The table below lists the distance to the site's neighbours, change in volume per atom and substitution energy of 8 silver-doped crystals, all calculated with PBEsol in the unnamed plane-wave code.

| crystal | crystal structure | defect | mean distance to neighbours (Å) | change in volume (%) | substitution energy (eV) |
|---|---|---|---|---|---|
| Ti | P6/mmm | Ag-doped, cell of 36 atoms | 2.949 | -0.321 | 0.44 |
| AlPt3 | P4/mbm | Ag-doped, cell of 32 atoms | 2.826 | 0.348 | 0.63 |
| CdSe | rock salt | Ag-doped, cell of 32 atoms | 2.807 | -0.674 | 1.17 |
| Y3Pt4 | R-3 | Ag-doped, cell of 28 atoms | 2.898 | 0.464 | 1.59 |
| FeNiSb | R3m | Ag-doped, cell of 24 atoms | 2.656 | 2.909 | 1.77 |
| MgPt5P | P4/mmm | Ag-doped, cell of 28 atoms | 2.809 | 0.510 | 2.96 |
| TaC | rock salt | Ag-doped, cell of 54 atoms | 2.319 | 0.549 | 5.82 |
| PbTiO3 | P4mm | Ag-doped, cell of 40 atoms | 2.054 | 2.039 | 11.05 |

As a rule, though not a strict one, the crystals with a higher substitution energy are also those with a larger change in volume per atom. Ag-doped TaC does not fit this tendency: its substitution energy is higher than that of Ag-doped FeNiSb (5.82 eV against 1.77 eV), yet its change in volume per atom is smaller (0.549 % against 2.909 %). No crystal in the table exceeds Ag-doped FeNiSb in change in volume per atom, which reaches 2.909 % there, and none falls below Ag-doped CdSe, at -0.674 %.

Here the defects are neutral, and the energies refer to exchange of atoms with the pure elements.